Calculated band gaps are given for 8 crystals of space group C2. The calculations used PBEsol and were run in GPAW 26.7.0 with local orbitals. The input structures were relaxed with r2SCAN prior to this work. The mean atomic mass is not a calculated quantity. It follows directly from the chemical formula.

| crystal | band gap (eV) | mean atomic mass (u) |
|---|---|---|
| Si4Se7S | 2.46 | 58.10 |
| Sn4Se7S | 1.40 | 88.31 |
| CaAgAuSiS4 | 0.74 | 62.66 |
| Sc2In2P3F3 | 0.42 | 46.95 |
| Al3GaIn2Sb2As4 | 0.25 | 76.96 |
| Zn4Si3GeAs8 | 0.00 | 63.61 |
| SiC | 0.00 | 20.05 |
| AlGa3In2Sb2As4 | 0.00 | 84.08 |

No clear relation between the band gap and the mean atomic mass is apparent in this table. Averaged over the 3 crystals that contain sulfur, the band gap is 1.53 eV, against 0.13 eV for the remaining crystals. The results say nothing about whether every crystal listed can be produced. Some of them exist only on paper.